Calculated minimum direct gap and ionisation energy for films that contain rubidium

The following table gives the minimum direct gap and ionisation energy of 8 films that contain rubidium. The values are results of HSE06@PBE calculations carried out in GPAW. Before these calculations, all structures were relaxed with LDA.

<table>
<tr><th>crystal</th><th>crystal structure</th><th>film</th><th>minimum direct gap (eV)</th><th>ionisation energy (eV)</th></tr>
<tr><td>RbGaF4(100)</td><td>I-4m2</td><td>3.7 Å</td><td>6.936</td><td>9.456</td></tr>
<tr><td>RbGaClF3(100)</td><td>–</td><td>7 Å, Cl at the surface</td><td>6.876</td><td>9.219</td></tr>
<tr><td>RbGaHF3(100)</td><td>–</td><td>7 Å, H at the surface</td><td>8.043</td><td>8.510</td></tr>
<tr><td>RbGaBrF3(100)</td><td>–</td><td>7 Å, Br at the surface</td><td>5.492</td><td>7.822</td></tr>
<tr><td>RbF(001)</td><td>rock salt</td><td>10.9 Å</td><td>6.923</td><td>7.419</td></tr>
<tr><td>RbBr(110)</td><td>CsCl type</td><td>11.2 Å</td><td>4.927</td><td>6.048</td></tr>
<tr><td>RbKNa2H4(110)</td><td>–</td><td>10 Å, Rb at the surface</td><td>3.485</td><td>3.831</td></tr>
<tr><td>RbLiO(11-20)</td><td>P6_3/mmc</td><td>6.8 Å</td><td>2.254</td><td>3.156</td></tr>
</table>

The largest minimum direct gap belongs to RbGaHF3(100) (8.043 eV) and the smallest to RbLiO(11-20) (2.254 eV). Sorting the table by minimum direct gap shows the ionisation energy increasing for the most part. An exception is RbGaHF3(100): its minimum direct gap is larger than that of RbGaF4(100) (8.043 eV against 6.936 eV), yet its ionisation energy is lower (8.510 eV against 9.456 eV). Averaged over the 5 crystals that contain fluorine, the minimum direct gap is 6.854 eV, against 3.555 eV for the others.